## Calculated volumes per atom for crystals that contain germanium

For 12 crystals that contain germanium, the volumes per atom given here were computed with PET-OMat-S, using UPET 0.3.1. The column of mean atomic masses is derived from the formulas and is independent of the calculations.

```
crystal     structure  mean atomic mass (u)  volume per atom (Å³)
W2SiGe           Pmmm                 117.1                  15.3
GeO2         I4_1/amd                  34.9                  10.8
TiNiGe           Pnma                  59.7                  14.0
Ge2Sn3Pb9         R3m                 169.0                  39.1
Ni2SiGe            Cm                  54.5                  12.9
TiGe2            Fddd                  64.4                  16.2
Ge3SnTe4           Cm                 105.9                  29.7
SiGePb2C4        P3m1                  70.4                  14.9
ScNbGe2          Amm2                  70.8                  18.2
GeP2Te4         I-4m2                  92.1                  26.6
Li2MgGe2Sn        R3m                  50.4                  21.5
SrNi2Ge2       I4/mmm                  70.1                  18.1
```

Crystals with a larger volume per atom tend to have a higher mean atomic mass as well, though the trend is not strict. Not every pair follows it, however. For Li2MgGe2Sn the volume per atom is 21.5 Å³ and for SiGePb2C4 it is 14.9 Å³, so Li2MgGe2Sn has the larger volume per atom, but its mean atomic mass of 50.4 u is lower than the 70.4 u found for SiGePb2C4. Of the crystals in the table, Ge2Sn3Pb9 has the largest volume per atom, at 39.1 Å³, and GeO2 has the smallest, at 10.8 Å³. Separating out the 3 crystals that contain tin gives a mean volume per atom of 30.1 Å³ for that group and 16.3 Å³ for the remainder.